# Results for crystals that contain niobium: bulk modulus and density

This table holds calculated bulk modulus and density for 7 crystals that contain niobium. The calculations used PBE and were run in Quantum ESPRESSO.

| crystal | structure | bulk modulus (GPa) | density (g/cm³) |
|---|---|---|---|
| Hf3NbN4 | Pm-3m | 277 | 12.4 |
| HfNb3C4 | Pm-3m | 286 | 9.1 |
| NbS | NiAs type | 164 | 6.5 |
| Ti3NbN4 | Pm-3m | 286 | 6.1 |
| TaNbAl6 | Cmmm | 130 | 5.7 |
| NaLiNb2O4 | P-3m1 | 151 | 5.6 |
| LiNbO3 | R3c | 104 | 4.5 |

The highest density in the table belongs to Hf3NbN4 (12.4 g/cm³), the lowest to LiNbO3 (4.5 g/cm³). Where the density is higher, the bulk modulus is mostly higher too. Hf3NbN4 does not follow this: its density is higher than that of Ti3NbN4 (12.4 g/cm³ against 6.1 g/cm³), yet its bulk modulus is lower (277 GPa against 286 GPa).